The table lists band gap and elastic constant C33 for 9 crystals that contain sodium, calculated with PBEsol in VASP. As usual for PBEsol, the calculated band gaps are likely smaller than measured values.

<table>
<tr><th>crystal</th><th>band gap (eV)</th><th>C33 (GPa)</th></tr>
<tr><td>NaSbTe2 (R-3m)</td><td>0.7</td><td>40.8</td></tr>
<tr><td>KNa2CuO2 (I4mm)</td><td>1.5</td><td>51.4</td></tr>
<tr><td>NaBi (P4/mmm)</td><td>0.0</td><td>51.4</td></tr>
<tr><td>K3NaSe2O6 (P-3)</td><td>4.3</td><td>52.5</td></tr>
<tr><td>Na6SeS2 (I4/mmm)</td><td>2.2</td><td>52.5</td></tr>
<tr><td>BaNa2NCl (P4/mmm)</td><td>0.0</td><td>72.5</td></tr>
<tr><td>NaTiCuN2 (P-4m2)</td><td>1.1</td><td>104.6</td></tr>
<tr><td>Na2AgN (P4/mmm)</td><td>0.0</td><td>189.7</td></tr>
<tr><td>NaLaSi2O6 (P4/mmm)</td><td>3.2</td><td>298.5</td></tr>
</table>

Between the band gap and the elastic constant C33 of these crystals no clear connection appears. Split by whether they contain oxygen, the crystals give mean band gap values of 3.0 eV (3 crystals) and 0.7 eV (the rest).